Computed lattice parameter a, minimum direct gap and density of crystals of the NiAs type

For 8 crystals of the NiAs type, the lattice parameter a, minimum direct gap and density given here come from r2SCAN+rVV10 calculations run in VASP 6.6.1. The mean atomic mass needs no calculation of the crystal and is derived from the formula alone.

| crystal | mean atomic mass (u) | a (Å) | minimum direct gap (eV) | density (g/cm³) |
|---|---|---|---|---|
| BN | 12.4 | 2.491 | 5.671 | 3.8 |
| BeS | 20.5 | 3.293 | 4.041 | 2.8 |
| BaO | 76.7 | 3.765 | 2.867 | 6.3 |
| MgTe | 76.0 | 4.191 | 2.762 | 4.9 |
| CdS | 72.2 | 3.827 | 1.256 | 5.9 |
| YN | 51.5 | 3.396 | 0.661 | 5.7 |
| PbTe | 167.4 | 4.504 | 0.413 | 8.0 |
| ScN | 29.5 | 3.141 | 0.349 | 4.2 |

Crystals with a higher mean atomic mass mostly have a larger lattice parameter a as well, though not without exception. BaO and MgTe go against this tendency: BaO has the higher mean atomic mass (76.7 u against 76.0 u), yet its lattice parameter a is smaller (3.765 Å against 4.191 Å). The lattice parameter a ranges from 2.491 Å for BN to 4.504 Å for PbTe.